Listed below are 8 films that contain hafnium together with their ionisation energy and minimum direct gap, as calculated with HSE06@PBE using GPAW 26.7.0. The structures were taken from an earlier relaxation with PBEsol.

| crystal | crystal structure | film | ionisation energy (eV) | minimum direct gap (eV) |
|---|---|---|---|---|
| HfC(110) | zinc blende | 7.1 Å | 3.7 | 1.052 |
| HfGeTe4(110) | Cmc2_1 | 7.7 Å | 5.1 | 1.228 |
| HfSO(001) | P2_13 | 11.3 Å | 5.7 | 3.353 |
| Y2HfSiO7(010) | Cm | 4.6 Å | 6.1 | 4.946 |
| HfO2(100) | P4_2/nmc | 16.0 Å | 6.7 | 5.425 |
| HfSnS4(110) | – | 8 Å, S at the surface | 6.7 | 1.810 |
| KLaHf2O6(100) | I-42m | 11.4 Å | 7.1 | 5.539 |
| HfGeO4(010) | P2_1/m | 3.9 Å | 9.0 | 6.304 |

With 9.0 eV, the ionisation energy of HfGeO4(010) is the highest in the table. That of HfC(110), 3.7 eV, is the lowest. The table shows a tendency for the minimum direct gap to be larger in crystals whose ionisation energy is higher. The trend does not hold for HfSnS4(110) and Y2HfSiO7(010). Although the ionisation energy of HfSnS4(110) is higher, at 6.7 eV compared with 6.1 eV, its minimum direct gap is smaller: 1.810 eV against 4.946 eV. A mean ionisation energy of 6.9 eV is found for the 5 crystals that contain oxygen, compared with 5.2 eV for the rest.